Computed band gap, longitudinal speed of sound and volume per atom of crystals of two elements

Below are the band gap, longitudinal speed of sound and volume per atom of 6 crystals of two elements. All values come from revPBE calculations run in ABINIT. Measured band gaps are usually larger than those calculated with revPBE.

| crystal | structure | band gap (eV) | longitudinal speed of sound (km/s) | volume per atom (Å³) |
|---|---|---|---|---|
| MgSe | rock salt | 1.828 | 5.2 | 21.4 |
| AlIr | CsCl type | 0.000 | 5.1 | 13.8 |
| AlRh | CsCl type | 0.000 | 6.2 | 13.7 |
| MgO | rock salt | 4.316 | 9.2 | 9.9 |
| Si3C5 | P-43m | 1.396 | 12.7 | 9.3 |
| SiC3 | P-4m2 | 1.375 | 13.7 | 8.1 |

For the longitudinal speed of sound, the range runs from 5.1 km/s for AlIr up to 13.7 km/s for SiC3. On the whole, the longitudinal speed of sound goes down as the volume per atom goes up: where the volume per atom is larger, the longitudinal speed of sound is mostly lower. For MgSe against AlIr it works the other way: the larger volume per atom belongs to MgSe (21.4 Å³ against 13.8 Å³), but the longitudinal speed of sound of MgSe is higher (5.2 km/s against 5.1 km/s).